Here we look at 12 crystals of the Cu3Au type. Their lattice parameter a and density were calculated with OFR2, using VASP 6.6.1, and are given in the table.

| crystal | a (Å) | density (g/cm³) |
|---|---|---|
| Zn3Sn | 4.1063 | 7.55 |
| VAu3 | 4.0588 | 15.94 |
| TiAl3 | 3.9433 | 3.49 |
| Pt3Ru | 3.8864 | 19.42 |
| Pd3Ru | 3.8511 | 12.22 |
| Fe3Sn | 3.7662 | 8.90 |
| VRu3 | 3.7659 | 11.01 |
| VRh3 | 3.7619 | 11.22 |
| Fe3Pt | 3.6947 | 11.94 |
| Ni3Sn | 3.6779 | 9.83 |
| Ni3Ru | 3.5486 | 10.30 |
| Ni3Si | 3.4595 | 8.19 |

Looking at the density, the two ends are Pt3Ru (19.42 g/cm³) and TiAl3 (3.49 g/cm³). For these crystals, the density does not follow the lattice parameter a in any obvious way. On average, the density is 13.24 g/cm³ for the 4 crystals that contain ruthenium and 9.63 g/cm³ for the rest. The density rises steadily along Ni3Ru 10.30 g/cm³, Pd3Ru 12.22 g/cm³, Pt3Ru 19.42 g/cm³, where one element moves down its group of the periodic table.